## Calculated ionisation energy and minimum direct gap for films with (11-20) faces

The table below lists the ionisation energy and minimum direct gap of 17 films with (11-20) faces, all calculated with HSE06@PBE in GPAW 26.7.0. Before these calculations, the structures were relaxed with PBEsol.

```json
[
  {"crystal": "SrCaF4(11-20)", "crystal structure": "R-3m", "film": "5.9 Å", "ionisation energy (eV)": 8.150, "minimum direct gap (eV)": 7.299},
  {"crystal": "ZnS(11-20)", "crystal structure": "wurtzite", "film": "3.8 Å", "ionisation energy (eV)": 7.147, "minimum direct gap (eV)": 4.313},
  {"crystal": "ZnGeO3(11-20)", "crystal structure": "R-3", "film": "10.0 Å", "ionisation energy (eV)": 8.694, "minimum direct gap (eV)": 3.587},
  {"crystal": "Zn3Te2S(11-20)", "crystal structure": "P3m1", "film": "4.1 Å", "ionisation energy (eV)": 6.174, "minimum direct gap (eV)": 3.473},
  {"crystal": "Mg3TeSeS(11-20)", "crystal structure": "P3m1", "film": "6.4 Å", "ionisation energy (eV)": 6.127, "minimum direct gap (eV)": 3.168},
  {"crystal": "GaBN2(11-20)", "crystal structure": "R3m", "film": "7.2 Å", "ionisation energy (eV)": 6.001, "minimum direct gap (eV)": 3.126},
  {"crystal": "MgCdTeS(11-20)", "crystal structure": "P3m1", "film": "6.5 Å", "ionisation energy (eV)": 6.302, "minimum direct gap (eV)": 2.881},
  {"crystal": "Al2GaN3(11-20)", "crystal structure": "P3m1", "film": "4.7 Å", "ionisation energy (eV)": 6.219, "minimum direct gap (eV)": 2.812},
  {"crystal": "Zn2TeSe(11-20)", "crystal structure": "P3m1", "film": "8.3 Å", "ionisation energy (eV)": 6.021, "minimum direct gap (eV)": 2.792},
  {"crystal": "Ag2BrCl(11-20)", "crystal structure": "R-3m", "film": "7.9 Å", "ionisation energy (eV)": 6.676, "minimum direct gap (eV)": 2.405},
  {"crystal": "Mg2AsI(11-20)", "crystal structure": "R3m", "film": "6.6 Å", "ionisation energy (eV)": 5.358, "minimum direct gap (eV)": 2.091},
  {"crystal": "Al2SbP(11-20)", "crystal structure": "P3m1", "film": "10.2 Å", "ionisation energy (eV)": 5.231, "minimum direct gap (eV)": 1.708},
  {"crystal": "Na4HgP2(11-20)", "crystal structure": "R-3m", "film": "5.0 Å", "ionisation energy (eV)": 3.338, "minimum direct gap (eV)": 1.629},
  {"crystal": "Cd4AsPCl2(11-20)", "crystal structure": "–", "film": "9 Å, As at the surface", "ionisation energy (eV)": 5.637, "minimum direct gap (eV)": 1.592},
  {"crystal": "GaIn2P3(11-20)", "crystal structure": "P3m1", "film": "6.1 Å", "ionisation energy (eV)": 5.686, "minimum direct gap (eV)": 1.508},
  {"crystal": "Al2InP3(11-20)", "crystal structure": "P3m1", "film": "5.9 Å", "ionisation energy (eV)": 6.018, "minimum direct gap (eV)": 1.332},
  {"crystal": "AlInAs2(11-20)", "crystal structure": "R3m", "film": "6.2 Å", "ionisation energy (eV)": 5.484, "minimum direct gap (eV)": 1.105}
]
```

A larger minimum direct gap tended to go with a higher ionisation energy in this set. The tendency did not hold for Mg2AsI(11-20) and Al2InP3(11-20). Although the minimum direct gap of Mg2AsI(11-20) was larger (2.091 eV, compared with 1.332 eV), its ionisation energy came out lower (5.358 eV, compared with 6.018 eV). Averaged over the 3 crystals that contain indium, the minimum direct gap was 1.315 eV. For the other crystals, the mean was 3.063 eV. Of the crystals in the table, SrCaF4(11-20) had the largest minimum direct gap, at 7.299 eV, and AlInAs2(11-20) the smallest minimum direct gap, at 1.105 eV.